Crystals that contain platinum: maximum atomic spin moment, density of states near the Fermi level and degree of spin polarisation near the Fermi level

Listed here are 16 crystals that contain platinum with their maximum atomic spin moment, density of states near the Fermi level and degree of spin polarisation near the Fermi level. The values come from calculations with SCAN, run in VASP. The geometries used here come from an earlier relaxation with PBEsol.

| crystal | max. spin moment of an atom (μB) | DOS within 0.2 eV of the Fermi level (states/eV per atom) | degree of spin polarisation (%) |
|---|---|---|---|
| FeNi6Pt (Pmm2) | 3.2 | 0.96 | 69 |
| Fe2CoNi2Pt3 (Pmm2) | 3.3 | 0.41 | 25 |
| CrPtTe4 (P-3m1) | 3.2 | 0.26 | 6 |
| CoCuPt (P3m1) | 2.0 | 0.77 | 61 |
| FePtB2 (I-4m2) | 1.4 | 0.27 | 19 |
| FePt (CsCl type) | 3.3 | 1.03 | 72 |
| Fe3Ni2Pt (Cmmm) | 3.0 | 0.54 | 47 |
| Fe2PtRhB4 (Pm) | 1.4 | 0.36 | 30 |
| Fe2NiPt (P2/m) | 3.0 | 0.77 | 60 |
| MnAgPtGe (F-43m) | 4.1 | 0.32 | 4 |
| Mn2Ni5Pt (Pmmm) | 3.6 | 0.50 | 4 |
| MnFe2PtB4 (Pm) | 2.2 | 0.48 | 16 |
| Fe2CuPtB4 (Pm) | 1.9 | 0.38 | 23 |
| Fe2Co3Pt (Cmmm) | 2.9 | 0.64 | 64 |
| Mn3Ni2Pt (Cmmm) | 3.8 | 0.33 | 3 |
| FeCoPt2 (R-3m) | 3.1 | 0.82 | 60 |

The density of states near the Fermi level and the degree of spin polarisation near the Fermi level mostly rise together in this table. Mn2Ni5Pt runs against this tendency: its density of states near the Fermi level of 0.50 states/eV per atom is higher than that of Fe2PtRhB4 (0.36 states/eV per atom), yet its degree of spin polarisation near the Fermi level, 4 %, is lower than the 30 % of Fe2PtRhB4. FePt shows the highest degree of spin polarisation near the Fermi level in the table (72 %), while Mn3Ni2Pt shows the lowest (3 %). The 4 crystals that contain manganese have a mean degree of spin polarisation near the Fermi level of 7 %. The others average 45 %.